Table of density of states near the Fermi level, c-axis Drude plasma energy and basal-plane product of resistivity and mean free path for crystals of space group R-3m

Each row gives the density of states near the Fermi level, c-axis Drude plasma energy and basal-plane product of resistivity and mean free path of one of 6 crystals of space group R-3m, as calculated with PBEsol in Quantum ESPRESSO.

```
crystal,DOS within 0.2 eV of the Fermi level (states/eV per atom),c-axis Drude plasma energy (eV),basal-plane product of resistivity and mean free path (×10⁻¹⁶ Ω m²)
AlInP2,0.47,6.2,13.2
AlCu2Pt,0.39,4.3,7.0
MgAg,0.32,8.7,9.2
Hf3C2,0.46,2.8,15.7
Ti3C2,0.48,2.5,14.3
Ag,0.27,9.0,8.3
```

Where the density of states near the Fermi level is higher, the c-axis Drude plasma energy is mostly lower. Compare AlInP2 with AlCu2Pt: density of states near the Fermi level 0.47 states/eV per atom against 0.39 states/eV per atom, c-axis Drude plasma energy 6.2 eV against 4.3 eV. The density of states near the Fermi level of AlInP2 is higher, yet its c-axis Drude plasma energy is higher.